Computed maximum zone-centre phonon frequency without LO shift, effective electron mass, minimum optical phonon frequency and band gap for a set of crystals that contain carbon

The following table summarises calculated maximum zone-centre phonon frequency without LO shift, effective electron mass, minimum optical phonon frequency and band gap for 13 crystals that contain carbon, obtained with PBEsol in VASP 6.6.1.

| crystal | max. phonon at Γ, no LO shift (cm⁻¹) | electron mass (mₑ) | min. optical phonon at Γ (cm⁻¹) | band gap (eV) |
|---|---|---|---|---|
| GeC3O8 (C2) | 1205.2 | 0.871 | 143.79 | 4.2 |
| CaMgC2N4 (C2/m) | 2107.0 | 0.661 | 170.24 | 3.5 |
| Si5CN8 (F-43m) | 1049.0 | 0.468 | 291.25 | 2.0 |
| MgBeC4 (Cmmm) | 1956.2 | 0.390 | −373.04 | 1.8 |
| MgAl2C2 (P-3m1) | 650.6 | 0.358 | 220.66 | 1.7 |
| BaMgC4 (Cmmm) | 1902.2 | 0.534 | −245.73 | 1.6 |
| Rb2PdC2 (P-3m1) | 1823.0 | 0.416 | 37.22 | 1.5 |
| HgSn2C3N6 (C2/m) | 2091.3 | 0.548 | −87.95 | 1.2 |
| Li2Mg2CS (P4mm) | 516.0 | 0.207 | −134.80 | 1.2 |
| LiGaC (P6_3/mmc) | 657.6 | 0.259 | 57.97 | 1.0 |
| SiSnC2 (R3m) | 806.3 | 0.313 | 167.29 | 0.9 |
| SrP2C (R-3m) | 1278.1 | 0.235 | 98.28 | 0.8 |
| CsCdHCO3 (P-6m2) | 1420.3 | 0.323 | −256.91 | 0.6 |

In these crystals, a larger band gap generally goes along with a larger effective electron mass. The trend does not hold for every pair. For MgBeC4 the band gap is 1.8 eV, larger than the 1.2 eV of HgSn2C3N6, but the effective electron mass of MgBeC4 is 0.390 mₑ, which is smaller than the 0.548 mₑ found for HgSn2C3N6. The two ends of the range in effective electron mass are marked by GeC3O8, with 0.871 mₑ, and by Li2Mg2CS, with 0.207 mₑ. Band gaps calculated with PBEsol are usually smaller than the measured ones. Negative entries in the phonon frequencies listed here should be read as imaginary frequencies, and their presence means that the structure is not stable in the form considered.